Table of density of states near the Fermi level, mean nearest-neighbour distance, work function and surface energy for films with (110) faces

VASP was used with PBEsol to calculate the density of states near the Fermi level, mean nearest-neighbour distance, work function and surface energy of the 11 films with (110) faces tabulated below.

```
crystal        crystal structure    film  DOS within 0.2 eV of the Fermi level (states/eV per atom)  mean nearest-neighbour distance (Å)  work function (eV)  surface energy (J/m²)
Ca(110)                      fcc   5.8 Å                                                      1.621                               3.7297               2.848                   0.59
CoNiSi2(110)              P4/mmm   7.8 Å                                                      0.585                               2.3322               4.873                   1.03
MgCu(110)                   P4mm   8.8 Å                                                      0.377                               2.5425               3.934                   1.06
LuYMgAl(110)               F-43m   5.1 Å                                                      1.416                               3.0219               3.743                   1.24
CuPtO2(110)                 Pmna   8.2 Å                                                      0.637                               1.9261               5.129                   1.38
MgZrGaRu(110)              F-43m   4.5 Å                                                      1.295                               2.5922               3.661                   1.49
MgRh(110)              CsCl type  10.9 Å                                                      0.816                               2.6388               4.370                   1.75
Pd8Mo(110)                I4/mmm  17.4 Å                                                      0.910                               2.6736               4.952                   1.76
HfCu(110)              CsCl type   9.0 Å                                                      1.194                               2.6367               3.938                   1.88
AlPt(110)                  P2_13   6.9 Å                                                      0.460                               2.5014               4.617                   1.98
TiRu2W(110)               P4/mmm  12.5 Å                                                      0.842                               2.5843               4.617                   2.72
```

Across the set, mean nearest-neighbour distance ranges from 1.9261 Å for CuPtO2(110) to 3.7297 Å for Ca(110). Crystals with a higher density of states near the Fermi level generally also have a larger mean nearest-neighbour distance, although the pattern is not without exceptions. CuPtO2(110) and MgCu(110) go against this tendency. The density of states near the Fermi level of CuPtO2(110) is higher (0.637 states/eV per atom compared with 0.377 states/eV per atom), but its mean nearest-neighbour distance, at 1.9261 Å, is smaller than the 2.5425 Å of MgCu(110). A further case is MgZrGaRu(110), whose density of states near the Fermi level (1.295 states/eV per atom) is higher than that of MgRh(110) (0.816 states/eV per atom) but whose mean nearest-neighbour distance (2.5922 Å) is smaller than that of MgRh(110) (2.6388 Å).